## The elastic constant C13, mean nearest-neighbour distance and Debye temperature of crystals that contain oxygen

For a first look at crystals that contain oxygen, the table shows the elastic constant C13, mean nearest-neighbour distance and Debye temperature of 15 of them, as calculated with PET-OMat-S in UPET 0.3.1.

```
crystal             C13 (GPa)  mean nearest-neighbour distance (Å)  elastic Debye temperature (K)
Mg4CdO5 (I-4m2)            95                                 2.02                            478
Li8TaO6 (R-3)              62                                 1.94                            572
Ba2TaRuO6 (P4/mmm)         78                                 2.17                            461
TiZnO3 (R-3)              103                                 1.92                            462
LaAlFe2O6 (R3)             92                                 2.01                            516
Ag2O (CdI2 type)           96                                 2.34                            241
SrCuO2 (P4/mmm)            39                                 2.14                            469
LiLaSb2O7 (I-4m2)          46                                 2.06                            403
TiFe2BiO6 (R3)             95                                 2.00                            356
BaCaMo2O8 (I-4)            42                                 1.93                            306
Na4VO4 (I-4)               25                                 2.01                            353
BeSO4 (I-4)                26                                 1.51                            567
Na2Ta3MnO8 (R3m)           67                                 2.09                            310
AlInAu2O4 (R-3m)           98                                 2.07                            299
CrCuGe2O6 (R3)             80                                 1.92                            569
```

Of all the crystals in the table, TiZnO3 has the highest elastic constant C13, 103 GPa, and Na4VO4 has the lowest, 25 GPa. For this set of crystals, there is no clear link between the Debye temperature and the elastic constant C13. TiFe2BiO6 and Na4VO4 are close in Debye temperature, 356 K against 353 K, yet they differ clearly in elastic constant C13, 95 GPa against 25 GPa.